The table below lists the density and effective electron mass of 16 crystals that contain silicon. All values were calculated with PBE+D3(BJ) using GPAW.

```
crystal	structure	density (g/cm³)	electron mass (mₑ)
SiS2	Ibam	2.16	0.91
Si2SeS3	Cm	2.61	0.85
SiSeS	Pbam	3.03	0.74
Si2Se3S	Cm	3.44	0.65
Si2CO2	I-4m2	3.07	0.61
SiSe2	Ibam	3.84	0.57
SiGeCO2	C222_1	4.18	0.51
SiC	P6_3mc	3.22	0.49
ZnAl2SiO6	P-3m1	3.90	0.44
SiSn3S8	C2/m	4.17	0.41
SiGe3C2O4	C2	4.66	0.37
Si3Ge3As2P4	Cm	3.90	0.30
Mg2ZnSi3N6	Cm	3.65	0.27
SiPbCS	R3m	5.34	0.26
MgZn2Si3N6	Cm	4.22	0.25
ZnSiN2	R3m	4.79	0.22
```

The density and the effective electron mass tend to move in opposite directions: where the density is higher, the effective electron mass is mostly smaller. SiGeCO2 and Mg2ZnSi3N6 are one example that goes against this tendency. SiGeCO2 has the higher density (4.18 g/cm³ against 3.65 g/cm³), but its effective electron mass is larger: 0.51 mₑ against 0.27 mₑ.